### On the volume per atom and elastic constant C12 of crystals of two elements

For 12 crystals of two elements, the volume per atom and elastic constant C12 were computed with SIESTA using AM05. The values are collected in the table below. As for the mean atomic mass, it follows from the formula alone and is not a product of the calculations.

| crystal | structure | volume per atom (Å³) | mean atomic mass (u) | C12 (GPa) |
|---|---|---|---|---|
| HfAu | CsCl type | 18.839 | 187.73 | 165.62 |
| CsI | CsCl type | 48.176 | 129.91 | 5.21 |
| OsSi | P2_13 | 13.260 | 109.16 | 212.91 |
| LiTl | Fd-3m | 22.069 | 105.66 | 30.36 |
| TaN | WC type | 10.617 | 97.48 | 220.05 |
| Co3Au | Cu3Au type | 12.043 | 93.44 | 163.49 |
| AlSb | wurtzite | 29.681 | 74.37 | 35.80 |
| InN | rock salt | 12.818 | 64.41 | 112.47 |
| Mg2Sn | antifluorite | 25.877 | 55.77 | 27.02 |
| V2Ni | antifluorite | 13.922 | 53.53 | 158.83 |
| AlNi | R-3m | 12.176 | 42.84 | 107.49 |
| GeO2 | rutile | 9.700 | 34.88 | 174.57 |

At the upper end of the elastic constant C12 values stands TaN with 220.05 GPa. The lower end is held by CsI, with 5.21 GPa. Crystals with a larger volume per atom tend to have a lower elastic constant C12.

A comparison of HfAu with AlNi runs the other way. With 18.839 Å³ against 12.176 Å³, the volume per atom of HfAu is larger, while its elastic constant C12, 165.62 GPa against 107.49 GPa, is higher. In the case of OsSi and Co3Au, the trend fails as well. With 13.260 Å³, the volume per atom of OsSi is larger than that of Co3Au (12.043 Å³), whereas the elastic constant C12 of OsSi, at 212.91 GPa, is higher than the 163.49 GPa of Co3Au.